Crystals of three elements: densities of states near the Fermi level

Here are the densities of states near the Fermi level of 17 crystals of three elements, as obtained from optB88-vdW calculations with VASP 6.6.1. The crystal structures were relaxed with PBEsol beforehand, and these calculations use those geometries. The calculations do not produce the mean atomic mass. It is taken from the formula.

| crystal | structure | mean atomic mass (u) | DOS within 0.2 eV of the Fermi level (states/eV per atom) |
|---|---|---|---|
| Li2BC2 | I4/mmm | 10 | 0.27 |
| Li4GaH4 | I4/m | 11 | 0.09 |
| TiVSi4 | F222 | 35 | 0.33 |
| ZrTi4N5 | Immm | 35 | 0.41 |
| Ti4CN | I-4m2 | 36 | 0.54 |
| Ti4Si3Ge | P2/m | 44 | 0.51 |
| Mg4GaSb | R-3m | 48 | 0.18 |
| TiSiGe | F222 | 50 | 0.36 |
| Ni2SiGe | Pmc2_1 | 55 | 0.28 |
| Al3NiPt | P3m1 | 67 | 0.21 |
| FeCo2Pd | P2_1/m | 70 | 1.10 |
| Ta2VC3 | Immm | 75 | 0.44 |
| Tl2BC2 | I4/mmm | 89 | 0.29 |
| CdAg5Sn2 | Pmm2 | 111 | 0.25 |
| CuAuSn2 | Pnnm | 124 | 0.32 |
| AuPdSn8 | C222 | 125 | 0.39 |
| Hg3Te2S | P-3m1 | 148 | 0.49 |

For this set, knowing the mean atomic mass tells you little about the density of states near the Fermi level. Li4GaH4 sits at the low end with a density of states near the Fermi level of 0.09 states/eV per atom, and FeCo2Pd at the high end with 1.10 states/eV per atom.